The rows hold 10 crystals of space group I4/mmm that contain fluorine. Their mean nearest-neighbour distance, band gap and effective electron mass are calculated values, obtained with PBE in VASP. Unlike the other values, mean atomic mass is taken directly from the formula.

```
crystal	mean nearest-neighbour distance (Å)	band gap (eV)	electron mass (mₑ)	mean atomic mass (u)
Li2AgF3	2.01	1.1	0.713	29.79
K2MgCrF6	2.16	1.2	2.878	26.85
Cd4CF4	2.31	1.3	0.202	59.74
RbK2Mn2F7	2.28	1.6	0.512	33.88
Cd3Br4F2	2.45	1.7	0.263	77.20
Cd3Cl4F2	2.37	2.5	0.334	57.45
ScAg3Cl4F2	2.34	2.6	0.579	54.84
Na4LiF5	2.21	6.1	0.628	19.39
Sr2CaMgF8	2.33	6.1	0.557	32.63
NaLi2F3	2.01	7.3	0.716	15.64
```

Sort the rows by mean atomic mass, and the mean nearest-neighbour distance mostly rises along with it. Compare Li2AgF3 with Na4LiF5. The mean atomic mass is 29.79 u for Li2AgF3 and 19.39 u for Na4LiF5. The mean nearest-neighbour distance is 2.01 Å and 2.21 Å. So Li2AgF3 has the higher mean atomic mass and yet the smaller mean nearest-neighbour distance.